## Density of states near the Fermi level and volume per atom of crystals of two elements

The table lists the density of states near the Fermi level and volume per atom of 11 crystals of two elements, calculated with PBE in GPAW.

\begin{tabular}{lrrr}
\hline
crystal & structure & DOS within 0.2 eV of the Fermi level (states/eV per atom) & volume per atom (Å³) \\
\hline
ZrSi2 & Fddd & 0.335 & 16.647 \\
Zr2N & rutile & 0.494 & 16.103 \\
AlSb & I-4m2 & 0.398 & 23.445 \\
ScH2 & fluorite & 0.241 & 9.041 \\
InN & WC type & 0.173 & 13.482 \\
VMo & Cmmm & 0.890 & 14.614 \\
CaAg & Cmcm & 0.580 & 27.330 \\
Ta3Au & Pm-3n & 1.450 & 18.024 \\
Li2Zn & I4/mmm & 0.389 & 16.468 \\
NbN & P-62m & 0.146 & 11.471 \\
Si2C & C2/m & 0.192 & 13.463 \\
\hline
\end{tabular}

Crystals with a higher density of states near the Fermi level mostly have a larger volume per atom as well. Compare VMo with ZrSi2: density of states near the Fermi level 0.890 states/eV per atom against 0.335 states/eV per atom, volume per atom 14.614 Å³ against 16.647 Å³. The density of states near the Fermi level of VMo is higher, and still its volume per atom is smaller. The density of states near the Fermi level ranges from 0.146 states/eV per atom for NbN to 1.450 states/eV per atom for Ta3Au.